Computed volume per atom, elastic constant C44, Debye temperature and elastic constant C11 for crystals of two elements

Here we look at 11 crystals of two elements. For each one, PET-OMat-S calculations in UPET 0.3.1 gave the volume per atom, elastic constant C44, Debye temperature and elastic constant C11 shown in the table.

```
crystal    structure  volume per atom (Å³)  C44 (GPa)  elastic Debye temperature (K)  C11 (GPa)
MgPb3          P-6m2                 29.90       2.76                           79.5         51
PbSe       rock salt                 30.04      12.88                          179.8        106
RhPb       NiAs type                 21.27      66.35                          208.6        127
MgO      zinc blende                 12.29      80.76                          634.0        151
SrO        rock salt                 17.61      54.35                          426.3        159
TaC      zinc blende                 14.13      67.11                          314.1        280
ScIr2    cubic Laves                 16.93     117.98                          339.4        305
TaW6             R-3                 16.41     129.10                          334.7        438
RuO2            Pa-3                  9.67     145.10                          671.2        450
FeB2          P6/mmm                  7.28      66.14                          711.1        564
VB2           P6/mmm                  7.86     210.87                         1111.9        659
```

Start with the extremes: the elastic constant C11 is highest for VB2, at 659 GPa, and lowest for MgPb3, at 51 GPa. Compare the elastic constant C11 and volume per atom columns: a higher elastic constant C11 tends to go with a smaller volume per atom. An exception is ScIr2: its elastic constant C11 is higher than that of MgO (305 GPa against 151 GPa), yet its volume per atom is larger (16.93 Å³ against 12.29 Å³). Mean elastic constant C11: 95 GPa for the 3 crystals that contain lead, 376 GPa for all others.